This table gives calculated values of the maximum atomic spin moment, work function and density of states near the Fermi level for 8 films that contain silicon. The calculations used PBE and were carried out in SIESTA.

```json
[
  {"crystal": "Co2PtRuSi4(100)", "crystal structure": "–", "film": "9 Å, Pt at the surface", "max. spin moment of an atom (μB)": 0.5, "work function (eV)": 4.74, "DOS within 0.2 eV of the Fermi level (states/eV per atom)": 0.665},
  {"crystal": "CoPtMo2Si2(110)", "crystal structure": "–", "film": "8 Å, Pt at the surface", "max. spin moment of an atom (μB)": 0.7, "work function (eV)": 4.55, "DOS within 0.2 eV of the Fermi level (states/eV per atom)": 0.556},
  {"crystal": "Co2PdRuSi4(100)", "crystal structure": "–", "film": "9 Å, Pd at the surface", "max. spin moment of an atom (μB)": 0.4, "work function (eV)": 4.49, "DOS within 0.2 eV of the Fermi level (states/eV per atom)": 0.689},
  {"crystal": "NiMoSi(110)", "crystal structure": "–", "film": "10 Å, Mo at the surface", "max. spin moment of an atom (μB)": 0.9, "work function (eV)": 4.47, "DOS within 0.2 eV of the Fermi level (states/eV per atom)": 1.174},
  {"crystal": "MnNi2Si(110)", "crystal structure": "Heusler", "film": "8.1 Å", "max. spin moment of an atom (μB)": 4.0, "work function (eV)": 4.35, "DOS within 0.2 eV of the Fermi level (states/eV per atom)": 0.599},
  {"crystal": "Co3Pt2Si(110)", "crystal structure": "–", "film": "11 Å, Si at the surface", "max. spin moment of an atom (μB)": 1.8, "work function (eV)": 4.32, "DOS within 0.2 eV of the Fermi level (states/eV per atom)": 1.352},
  {"crystal": "LuMnCoSi2(100)", "crystal structure": "I-4m2", "film": "7.7 Å", "max. spin moment of an atom (μB)": 3.4, "work function (eV)": 3.95, "DOS within 0.2 eV of the Fermi level (states/eV per atom)": 0.857},
  {"crystal": "Ni2MoSi3(111)", "crystal structure": "–", "film": "13 Å, Mo at the surface", "max. spin moment of an atom (μB)": 2.0, "work function (eV)": 3.44, "DOS within 0.2 eV of the Fermi level (states/eV per atom)": 0.471}
]
```

A larger work function is, for the most part, accompanied by a smaller maximum atomic spin moment. MnNi2Si(110) and Ni2MoSi3(111) do not follow the tendency. The work function is 4.35 eV for MnNi2Si(110) and 3.44 eV for Ni2MoSi3(111), so larger for MnNi2Si(110), while the maximum atomic spin moment of MnNi2Si(110) (4.0 μB) is larger than that of Ni2MoSi3(111) (2.0 μB). Although the work function of MnNi2Si(110) (4.35 eV) is close to that of Co3Pt2Si(110) (4.32 eV), the two crystals differ markedly in maximum atomic spin moment: 4.0 μB against 1.8 μB. Among the crystals in the table, MnNi2Si(110) has the largest maximum atomic spin moment, at 4.0 μB, and Co2PdRuSi4(100) has the smallest maximum atomic spin moment, at 0.4 μB.